Calculated band gap, density and mean nearest-neighbour distance of crystals that contain magnesium

For 15 crystals that contain magnesium, the table gives the band gap, density and mean nearest-neighbour distance obtained from r2SCAN calculations in the unnamed plane-wave code.

| crystal | structure | band gap (eV) | density (g/cm³) | mean nearest-neighbour distance (Å) |
|---|---|---|---|---|
| La2MgInAg4 | P4/mmm | 0.000 | 7.5 | 3.1184 |
| Mg2ZnCdO4 | P4mm | 1.220 | 5.7 | 2.0903 |
| Mg2Cd2HgTe3Se2 | C2 | 1.382 | 5.3 | 2.6700 |
| Mg2Cd3Se5 | I-4m2 | 1.797 | 4.7 | 2.6078 |
| MgCuO2 | Amm2 | 0.000 | 4.6 | 1.9948 |
| MgZnSi2O6 | R3 | 5.465 | 4.5 | 1.8108 |
| Mg2AlAgTe4 | I-42m | 2.307 | 4.5 | 2.6952 |
| Mg3Al2SnO8 | Cm | 3.665 | 4.2 | 1.9191 |
| Mg5CdTe6 | Pm | 2.543 | 4.1 | 2.8016 |
| MgZnSi4O10 | Amm2 | 4.676 | 3.9 | 1.7283 |
| Mg2ZnCuS4 | P4mm | 0.000 | 3.8 | 2.4834 |
| Sr3MgSi8 | R32 | 0.000 | 3.2 | 2.6171 |
| Mg5ZnAl2 | Amm2 | 0.000 | 2.6 | 2.9521 |
| SrMg3 | Fm-3m | 0.000 | 2.4 | 3.3272 |
| MgO | Pm-3n | 3.395 | 2.3 | 1.9712 |

In this table, the density and the band gap show no clear relation. At 7.5 g/cm³, the density of La2MgInAg4 is the highest in the set. That of MgO, 2.3 g/cm³, is the lowest. Whether every one of these crystals can actually be made is not something these calculations can show. Some of them exist only on paper.